## Maximum zone-centre phonon frequency without LO shift, density and minimum optical phonon frequency in crystals that contain sulfur

Listed below are 14 crystals that contain sulfur with their maximum zone-centre phonon frequency without LO shift, density and minimum optical phonon frequency, as computed with PET-OMAD-S in UPET 0.3.1.

```
crystal            max. phonon at Γ, no LO shift (cm⁻¹)  density (g/cm³)  min. optical phonon at Γ (cm⁻¹)
Hg3Te2S (I-4m2)                                   205.2            7.851                               10
Sn3Pb3Te5S (Pmmm)                                 139.1            7.330                              -68
HgPbSeS (P3m1)                                    239.7            6.802                               10
Cs2PtS2 (Immm)                                    339.9            6.253                               52
Cd3HgTe3S (Pm)                                    257.6            6.220                               22
Ge6Te3SeS2 (Pmmm)                                 196.7            5.780                             -147
Cd5Te2Se2S (R3m)                                  270.1            5.624                               23
BeCd2HgS4 (Pm)                                    530.9            5.386                               30
ZnWS4 (P2/c)                                      439.8            5.012                               30
GaIn3S4 (I422)                                    334.8            4.907                              -59
BaNiS3 (P6_3/mmc)                                 339.1            4.774                               38
Zn6TeS5 (Cm)                                      334.2            4.577                               44
Nb2S5 (I4/mmm)                                    498.8            2.436                              -61
NaBS2 (R3m)                                       929.9            2.321                               75
```

The table shows a tendency for the maximum zone-centre phonon frequency without LO shift and the density to vary in opposite directions. Although BeCd2HgS4 has a higher maximum zone-centre phonon frequency without LO shift than Zn6TeS5 (530.9 cm⁻¹ and 334.2 cm⁻¹), its density of 5.386 g/cm³ is higher than the 4.577 g/cm³ of Zn6TeS5. The density is highest for Hg3Te2S, at 7.851 g/cm³, and lowest for NaBS2, at 2.321 g/cm³. The 4 crystals in the table that contain mercury differ in mean density from the others: 6.565 g/cm³ compared with 4.901 g/cm³.

The phonon frequencies in the table include negative values, which stand for imaginary frequencies. The structure is accordingly not stable in this form.